Maximum atomic spin moment, maximum shift of a host atom and outward shift of the neighbours for a set of point defects in crystals that contain niobium

For 8 point defects in crystals that contain niobium, the maximum atomic spin moment, maximum shift of a host atom and outward shift of the neighbours were calculated with r2SCAN using the unnamed code. The results are collected in the following table.

```
crystal,crystal structure,defect,max. spin moment of an atom (μB),max. shift of a host atom (Å),mean outward shift of neighbours (Å)
LiNbO3,R3c,"Nb-on-Li antisite, cell of 40 atoms",0.53,0.162,0.03
Ba3MgTaNbO9,P3m1,"Ba vacancy (site 2 of 3), cell of 29 atoms",0.33,0.094,0.03
KNbO3,P4mm,"K vacancy, cell of 29 atoms",0.11,0.055,0.03
NbFeF6,Fm-3m,"Fe-on-Nb antisite, cell of 32 atoms",4.05,0.048,0.05
TaNbP2O10,P4mm,"O vacancy (site 3 of 4), cell of 27 atoms",0.36,0.141,0.14
TaNbAl2O8,Pnc2,"Al vacancy (site 2 of 2), cell of 47 atoms",0.69,0.267,0.16
NbV3O8,Cmmm,"O vacancy (site 2 of 3), cell of 23 atoms",1.36,0.310,0.25
Nb2O5,–,"Nb vacancy (5-fold site), sheet, cell of 27 atoms",0.75,2.239,0.54
```

There is a general tendency for the maximum shift of a host atom to be larger in crystals whose outward shift of the neighbours is larger. The Fe-on-Nb antisite in NbFeF6 and the Nb-on-Li antisite in LiNbO3 run against this tendency. The Fe-on-Nb antisite in NbFeF6 has the larger outward shift of the neighbours of the two (0.05 Å against 0.03 Å), yet its maximum shift of a host atom is smaller (0.048 Å against 0.162 Å).